# Crystals that contain hafnium: calculated density and volume per atom

Using r2SCAN calculations run in VASP 6.6.1, the density and volume per atom were determined for 10 crystals that contain hafnium. The results are shown below.

```
crystal	density (g/cm³)	volume per atom (Å³)
HfGeO4 (P6_3mc)	3.474	25.1
HfTiSi2O8 (P3)	2.680	21.2
ZrHfPb2O6 (Imm2)	8.968	14.4
ZrHfPb2O6 (Amm2)	8.975	14.4
HfTaN (Pm)	14.619	14.1
HfSnO4 (C2/m)	7.260	13.8
ZrHf2SiO8 (C222)	6.689	12.5
HfTiCO (R3m)	9.470	11.2
Hf2NbMoN4 (I-4m2)	11.371	11.0
HfTa2W4N7 (C2/m)	15.127	10.8
```

The density ranges from 2.680 g/cm³ for HfTiSi2O8 to 15.127 g/cm³ for HfTa2W4N7. Sorting the crystals by density reveals a general tendency for the volume per atom to be smaller where the density is higher. The trend does not hold for every pair. For ZrHfPb2O6 (Amm2) the density is 8.975 g/cm³, higher than the 6.689 g/cm³ of ZrHf2SiO8, but the volume per atom of ZrHfPb2O6 (Amm2) is 14.4 Å³, which is larger than the 12.5 Å³ found for ZrHf2SiO8. Why is ZrHfPb2O6 (Amm2) denser than ZrHf2SiO8, when its volume per atom is larger? The explanation lies in the masses: the atoms of ZrHfPb2O6 (Amm2) weigh 78 u on average, those of ZrHf2SiO8 only 50 u, and since density is mean atomic mass over volume per atom, this difference decides the outcome. Likewise, HfTaN does not follow the tendency when set beside HfTiCO. Its density of 14.619 g/cm³ is higher than the 9.470 g/cm³ of HfTiCO, while its volume per atom, at 14.1 Å³, is larger than the 11.2 Å³ of HfTiCO. The larger volume per atom of HfTaN would by itself make it less dense than HfTiCO. Its atoms, however, are heavier on average (124 u against 64 u), and this more than compensates, so that HfTaN ends up with the higher density. The 7 crystals that contain oxygen have a mean density of 6.788 g/cm³, while the mean for the remaining crystals is 13.706 g/cm³.